### Band gap and density of crystals of three elements

For 11 crystals of three elements, the table gives the band gap and density, as calculated with rSCAN in VASP.

\begin{tabular}{lrr}
\hline
crystal & band gap (eV) & density (g/cm³) \\
\hline
Si4Sn5C7 (P3m1) & 0.00 & 5.37 \\
MnCo2Sn (Heusler) & 0.00 & 9.23 \\
IrMoGe2 (P2\_1) & 0.00 & 11.84 \\
Nb5C2N3 (R-3m) & 0.00 & 8.06 \\
WMoN2 (P6\_3/mmc) & 0.00 & 12.78 \\
B2BiAs (P-4m2) & 0.45 & 7.47 \\
AlBiO3 (R3m) & 0.81 & 7.38 \\
Cd2HgF6 (P-3m1) & 2.52 & 7.39 \\
AlInO2 (I4mm) & 2.90 & 4.83 \\
GaAlN2 (Pmc2\_1) & 3.59 & 4.76 \\
LiNbO3 (R3c) & 3.77 & 4.58 \\
\hline
\end{tabular}

The density tends to be lower where the band gap is larger. An exception: the band gap of B2BiAs is larger than that of Si4Sn5C7 (0.45 eV against 0.00 eV), but its density is higher (7.47 g/cm³ against 5.37 g/cm³). Of the crystals, 3 contain oxygen. Their mean band gap is 2.49 eV, against 0.82 eV for the others.